# Computed formation energy, volume per atom and density in crystals of space group R3m that contain phosphorus

The table below lists the formation energy, volume per atom and density of 8 crystals of space group R3m that contain phosphorus. I calculated all values with PBE+D3 in SIESTA.

| crystal | formation energy (eV/atom) | volume per atom (Å³) | density (g/cm³) |
|---|---|---|---|
| Al5As3P2 | -0.5578 | 22.293 | 3.140 |
| Ga5As3P2 | -0.3898 | 22.494 | 4.690 |
| Al7GaP8 | -0.6155 | 20.806 | 2.526 |
| SnPbP2 | 0.0930 | 31.870 | 5.052 |
| In5As3P2 | -0.2402 | 28.003 | 5.104 |
| In2AsP | -0.2526 | 27.842 | 5.003 |
| Al2PN | -0.7656 | 15.206 | 2.701 |
| K4ZnAsP | -0.4704 | 35.070 | 2.216 |

No crystal in the table has a volume per atom above that of K4ZnAsP (35.070 Å³) or below that of Al2PN (15.206 Å³). A higher formation energy tends to come with a larger volume per atom here, although the pattern is not strict. Not every pair fits. The volume per atom of In5As3P2 is smaller than that of K4ZnAsP (28.003 Å³ against 35.070 Å³), although the formation energy of In5As3P2 is higher (-0.2402 eV/atom against -0.4704 eV/atom).